For 7 crystals that contain silicon, the mean nearest-neighbour distance, formation energy and minimum direct gap were calculated with PBE in VASP, and the results are collected in the following table. The column of mean atomic masses is derived from the formulae and does not depend on the calculations.

| crystal | mean atomic mass (u) | mean nearest-neighbour distance (Å) | formation energy (eV/atom) | minimum direct gap (eV) |
|---|---|---|---|---|
| Si5Ge7 (Cm) | 54.1 | 2.4096 | 0.018 | 0.39 |
| ZnAg2SiSe4 (I-4) | 78.1 | 2.4299 | -0.388 | 0.76 |
| Cu2SiP2Cl2 (Fmm2) | 41.1 | 2.1579 | -0.244 | 0.92 |
| Si2GeSnO8 (R3m) | 31.3 | 1.6508 | -2.044 | 3.00 |
| ZrSi2GeN4O2 (P1) | 30.8 | 1.7284 | -1.410 | 3.30 |
| KAlSiO4 (P6_3) | 22.6 | 1.8460 | -2.800 | 4.58 |
| SiO2 (R32) | 20.0 | 1.6287 | -2.783 | 5.57 |

The formation energy tends to be lower where the minimum direct gap is larger. An exception is provided by Cu2SiP2Cl2 and ZnAg2SiSe4. The minimum direct gap is larger for Cu2SiP2Cl2, at 0.92 eV compared with 0.76 eV, yet the formation energy of Cu2SiP2Cl2 is higher, at -0.244 eV/atom compared with -0.388 eV/atom. Of the crystals listed, 4 contain oxygen. Their mean formation energy is -2.259 eV/atom, against -0.205 eV/atom for the others. At one end of the range lies Si5Ge7, with a formation energy of 0.018 eV/atom, and at the other end lies KAlSiO4, with a formation energy of -2.800 eV/atom.